Substitution energy and gap between filled and empty levels of point defects in crystals that contain gold

For this report, 10 point defects in crystals that contain gold were studied. Their substitution energy and gap between filled and empty levels, as calculated with PBE in VASP 6.6.1, are shown in the table.

\begin{tabular}{lrrrr}
\hline
crystal & crystal structure & defect & substitution energy (eV) & gap between filled and empty levels (eV) \\
\hline
Cu3AuSO & R3m & Se-doped, cell of 24 atoms & 0.464 & 1.095 \\
AuBr & Fddd & Te-doped, +2\% biaxial strain in the (110) plane, cell of 32 atoms & 0.880 & 0.567 \\
KAuF4 & I4/mcm & O-doped, cell of 24 atoms & 2.765 & 0.474 \\
SrAuAs & Cmcm & Te-doped, +3\% biaxial strain in the (10-10) plane, cell of 24 atoms & 0.187 & 0.000 \\
KAuCl4 & P2\_1/c & Zn-doped, cell of 24 atoms & -0.634 & 0.159 \\
YAuO2 & P6\_3/mmc & N-doped, −1.5\% biaxial strain in the (0001) plane, cell of 32 atoms & 4.583 & 0.000 \\
Au2S & Pn-3m & P-doped, cell of 24 atoms & 1.081 & 0.000 \\
Au2P3 & C2/m & Cu-doped, cell of 30 atoms & 0.234 & 0.000 \\
AlAuO2 & P6\_3/mmc & Zn-doped, cell of 32 atoms & 4.470 & 0.000 \\
KAuC2N2 & R-3 & Na-doped, cell of 36 atoms & 0.367 & 2.744 \\
\hline
\end{tabular}

The 3 crystals that contain potassium have a mean gap between filled and empty levels of 1.126 eV, while the others have a mean gap between filled and empty levels of 0.237 eV. For this set of crystals, the substitution energy does not follow the gap between filled and empty levels in any obvious way.

The defect energies are for neutral defects, with atoms exchanged with the pure elements.